Calculations with r2SCAN in VASP provide the volume per atom, formation energy and density of the 8 crystals that contain tellurium gathered in the table below. The mean atomic mass in the table is not a result of the calculations but follows directly from the chemical formula.

```
crystal      structure  mean atomic mass (u)  volume per atom (Å³)  formation energy (eV/atom)  density (g/cm³)
GaTlTeS           Fmmm                   108                27.318                      -0.042             6.59
Au2HgSiTe4       I-42m                   142                30.936                      -0.074             7.60
AgBiTe2           R-3m                   143                29.617                      -0.182             8.02
HgPbTeS           Pmm2                   142                30.415                      -0.279             7.75
Ir3Te5Se            Cm                   144                23.447                      -0.371            10.18
MnHgTe2             Cm                   128                33.408                      -0.390             6.35
Cd4Te2SeS           Pm                   102                31.065                      -0.632             5.45
Ba2GeTe2Se2     P2_1/m                   109                34.699                      -1.450             5.20
```

Of the crystals listed, Ba2GeTe2Se2 has the largest volume per atom, 34.699 Å³, and Ir3Te5Se the smallest, at 23.447 Å³. The density broadly moves against the volume per atom, so that crystals whose volume per atom is larger tend to have a density that is lower. The tendency does not hold everywhere. Compared with GaTlTeS, HgPbTeS has the larger volume per atom (30.415 Å³ against 27.318 Å³) but a density that is higher, 7.75 g/cm³ against 6.59 g/cm³. That HgPbTeS is denser than GaTlTeS despite its larger volume per atom follows from the heavier atoms of HgPbTeS. Their mean mass is 142 u, compared with 108 u for GaTlTeS, and because density equals mean atomic mass over volume per atom, this is the whole reason. Although the volume per atom of Au2HgSiTe4 (30.936 Å³) is close to that of Cd4Te2SeS (31.065 Å³), the two are clearly apart in density, with 7.60 g/cm³ against 5.45 g/cm³.